**Crystals of space group P3m1: longitudinal speed of sound, elastic constant C44, elastic constant C33 and effective electron mass**

This file holds longitudinal speed of sound, elastic constant C44, elastic constant C33 and effective electron mass for 11 crystals of space group P3m1. The values come from PBEsol calculations run in VASP.

\begin{tabular}{lrrrr}
\hline
crystal & longitudinal speed of sound (km/s) & C44 (GPa) & C33 (GPa) & electron mass (mₑ) \\
\hline
MgBeCd2Te4 & 3.468 & 12 & 85.45 & 0.12 \\
ZnBeCdTe3 & 3.716 & 19 & 99.10 & 0.11 \\
Mg3Zn2CdSe6 & 4.194 & 14 & 90.52 & 0.12 \\
Zn3TeSeS & 4.363 & 24 & 117.34 & 0.10 \\
MgZn5Se6 & 4.380 & 20 & 112.11 & 0.10 \\
Zn4TeSeS2 & 4.563 & 23 & 127.41 & 0.12 \\
MgZn2S3 & 5.569 & 21 & 127.33 & 0.19 \\
LaAlInN3 & 5.624 & 46 & 327.58 & 0.46 \\
Al4As3P & 6.151 & 32 & 152.64 & 0.36 \\
AlGeP & 6.476 & 41 & 161.07 & 0.34 \\
Al2BP3 & 8.282 & 46 & 237.55 & 0.35 \\
\hline
\end{tabular}

Mean elastic constant C44: 41 GPa for the 4 crystals that contain aluminium, 19 GPa for the others. The table shows a trend. Where the elastic constant C44 is higher, the elastic constant C33 is mostly higher. Zn3TeSeS is an exception. Its elastic constant C44 is higher than that of Zn4TeSeS2 (24 GPa against 23 GPa). Yet its elastic constant C33 is lower: 117.34 GPa against 127.41 GPa.